For 14 crystals that contain silicon we collect here the mean nearest-neighbour distance and density of states near the Fermi level, obtained from calculations with r2SCAN in GPAW 26.7.0. It should be kept in mind that some of these crystals exist only on paper. The calculations do not show whether each of them can actually be made.

| crystal | structure | mean nearest-neighbour distance (Å) | DOS within 0.2 eV of the Fermi level (states/eV per atom) |
|---|---|---|---|
| Ti3MoSi3Ge | Pmm2 | 2.5634 | 0.5 |
| GaSi | I-4m2 | 2.5934 | 0.4 |
| Ti2PdPtSi4 | Pm | 2.4384 | 0.4 |
| CoNiSi2 | Pmc2_1 | 2.2641 | 0.3 |
| TaSiGe | Fdd2 | 2.5643 | 0.2 |
| TaSi2 | Fddd | 2.5338 | 0.2 |
| Co2NiSi6 | I4/mmm | 2.3003 | 0.2 |
| LiCu2Si | Heusler | 2.4788 | 0.2 |
| LuAuSi | P-6m2 | 2.6597 | 0.2 |
| Pt6Si2Ge | P-6 | 2.4619 | 0.2 |
| HfTa2SiC4 | P3m1 | 2.0061 | 0.2 |
| SiPb2 | Imm2 | 2.7348 | 0.2 |
| Si3Sn5 | P3m1 | 2.6294 | 0.1 |
| Si5Pb | P3m1 | 2.3983 | 0.1 |

The mean nearest-neighbour distance is largest for SiPb2 (2.7348 Å) and smallest for HfTa2SiC4 (2.0061 Å). In this table, the density of states near the Fermi level and the mean nearest-neighbour distance show no clear relation to each other.